## Calculated effective electron mass and minimum direct gap of crystals of space group P4/mmm

The table lists 9 crystals of space group P4/mmm with their effective electron mass and minimum direct gap. All values were calculated with r2SCAN in VASP. The crystal structures were relaxed beforehand with another method, PBEsol.

| crystal | electron mass (mₑ) | minimum direct gap (eV) |
|---|---|---|
| Ti2SnPb3O9 | 0.746 | 2.10 |
| LaYSc2O6 | 0.607 | 3.03 |
| Lu2YScO6 | 1.235 | 0.87 |
| La2ScGaO6 | 0.623 | 3.38 |
| BaSc2HfO6 | 0.647 | 1.98 |
| Ba3Zr2SnO9 | 0.455 | 3.63 |
| Ba2NbInO6 | 0.463 | 1.76 |
| SrZnO2 | 0.124 | 0.51 |
| CsRbCl2 | 0.425 | 5.48 |

The minimum direct gap does not follow the effective electron mass in any clear way here. CsRbCl2 has the largest minimum direct gap in the table, 5.48 eV. SrZnO2 has the smallest, 0.51 eV.